Here we collect the electron mean free path at 300 K, basal-plane Drude plasma energy, electron–phonon coupling constant and density of 8 crystals of two elements. The values come from calculations with r2SCAN, run in the unnamed code.

```json
[
  {"crystal": "InNi3 (I4/mmm)", "electron mean free path at 300 K (nm)": 11.25, "basal-plane Drude plasma energy (eV)": 3.87, "electron–phonon coupling λ": 0.2, "density (g/cm³)": 9.586},
  {"crystal": "AlCu5 (P-62m)", "electron mean free path at 300 K (nm)": 24.44, "basal-plane Drude plasma energy (eV)": 7.58, "electron–phonon coupling λ": 0.2, "density (g/cm³)": 8.055},
  {"crystal": "ZrS (NiAs type)", "electron mean free path at 300 K (nm)": 6.46, "basal-plane Drude plasma energy (eV)": 3.72, "electron–phonon coupling λ": 0.9, "density (g/cm³)": 5.776},
  {"crystal": "ZnPt (P4/mmm)", "electron mean free path at 300 K (nm)": 36.39, "basal-plane Drude plasma energy (eV)": 6.82, "electron–phonon coupling λ": 0.2, "density (g/cm³)": 15.280},
  {"crystal": "Ta3Nb2 (I4/mmm)", "electron mean free path at 300 K (nm)": 2.72, "basal-plane Drude plasma energy (eV)": 8.75, "electron–phonon coupling λ": 1.2, "density (g/cm³)": 13.403},
  {"crystal": "Ti2Al (P6_3/mmc)", "electron mean free path at 300 K (nm)": 2.51, "basal-plane Drude plasma energy (eV)": 2.86, "electron–phonon coupling λ": 0.5, "density (g/cm³)": 4.128},
  {"crystal": "IrW (P4/mmm)", "electron mean free path at 300 K (nm)": 12.91, "basal-plane Drude plasma energy (eV)": 7.65, "electron–phonon coupling λ": 0.4, "density (g/cm³)": 20.979},
  {"crystal": "Zr2Ni (I4/mcm)", "electron mean free path at 300 K (nm)": 2.22, "basal-plane Drude plasma energy (eV)": 3.29, "electron–phonon coupling λ": 0.7, "density (g/cm³)": 7.295}
]
```

The density ranges from 4.128 g/cm³ for Ti2Al to 20.979 g/cm³ for IrW. The basal-plane Drude plasma energy and the density tend to rise together. A higher basal-plane Drude plasma energy usually goes with a higher density. AlCu5 and InNi3 break the pattern. The basal-plane Drude plasma energy is 7.58 eV for AlCu5 and 3.87 eV for InNi3. The density is 8.055 g/cm³ for AlCu5 and 9.586 g/cm³ for InNi3, so that of AlCu5 is lower. Compare AlCu5 and IrW. Their basal-plane Drude plasma energy is almost equal, at 7.58 eV and 7.65 eV. Their density differs, at 8.055 g/cm³ and 20.979 g/cm³.